### A data brief on films that contain cobalt: density of states near the Fermi level, work function and maximum atomic spin moment

This brief collects calculated values of density of states near the Fermi level, work function and maximum atomic spin moment for 9 films that contain cobalt. All calculations were done with vdW-DF in SIESTA 5.4.2. The crystal structures had been relaxed with PBEsol before these calculations.

| crystal | crystal structure | film | DOS within 0.2 eV of the Fermi level (states/eV per atom) | work function (eV) | max. spin moment of an atom (μB) |
|---|---|---|---|---|---|
| CoNi6(100) | C2/m | 5.0 Å | 1.472 | 4.28 | 1.666 |
| CoSi(110) | CsCl type | 9.7 Å | 0.646 | 4.74 | 0.502 |
| CoRu(0001) | – | 8 Å, Co at the surface | 1.369 | 4.25 | 1.547 |
| CoNi2(0001) | CdI2 type | 18.0 Å | 1.234 | 4.59 | 1.700 |
| Co2Pd(100) | Immm | 3.9 Å | 1.200 | 4.18 | 1.976 |
| Co2Ir3(001) | – | 10 Å, Co at the surface | 1.330 | 3.89 | 1.799 |
| Fe3Co2Ni(110) | P4/mmm | 8.0 Å | 0.702 | 4.59 | 2.898 |
| CoNiRu(010) | P2_1/m | 5.1 Å | 1.627 | 4.16 | 1.595 |
| CoNiB(110) | Fmmm | 7.1 Å | 0.979 | 4.62 | 1.177 |

Of all entries, Co2Ir3(001) shows the smallest work function, 3.89 eV, while CoSi(110) shows the largest, 4.74 eV. In most cases, a crystal whose density of states near the Fermi level is higher has a smaller work function. One exception is CoNi6(100). Its density of states near the Fermi level of 1.472 states/eV per atom is higher than the 1.200 states/eV per atom of Co2Pd(100), but its work function, 4.28 eV, is larger than that of Co2Pd(100), 4.18 eV.